## Calculated bulk modulus, formation energy and maximum zone-centre phonon frequency without LO shift for crystals of four elements

I calculated the bulk modulus, formation energy and maximum zone-centre phonon frequency without LO shift for 8 crystals of four elements with SevenNet-0, using SevenNet, and put the results in the table below.

| crystal | bulk modulus (GPa) | formation energy (eV/atom) | max. phonon at Γ, no LO shift (cm⁻¹) |
|---|---|---|---|
| Mn6GeSnC2 (P4/mmm) | 207.5 | -0.12 | 691.12 |
| HfTi2NbO8 (Pmmm) | 209.3 | -3.02 | 687.30 |
| Sc2AlInO6 (R3) | 172.9 | -2.90 | 628.64 |
| Ti2NClF2 (Pmmm) | 124.2 | -2.31 | 506.35 |
| CoPtRu2Si4 (Pm) | 193.0 | -0.65 | 367.83 |
| MgZn5Cd2Se8 (P3m1) | 50.8 | -0.75 | 277.30 |
| AlGaIn2Se6 (Cm) | 43.2 | -0.55 | 275.50 |
| NiCuPdSb (Pmmm) | 133.8 | -0.19 | 180.52 |

The bulk modulus ranges from 43.2 GPa for AlGaIn2Se6 up to 209.3 GPa for HfTi2NbO8. Crystals with a higher bulk modulus mostly have a higher maximum zone-centre phonon frequency without LO shift as well, though not in every case. A case that breaks the pattern is NiCuPdSb. Its bulk modulus is higher than that of MgZn5Cd2Se8 (133.8 GPa vs. 50.8 GPa), and still its maximum zone-centre phonon frequency without LO shift is lower, 180.52 cm⁻¹ against 277.30 cm⁻¹ for MgZn5Cd2Se8.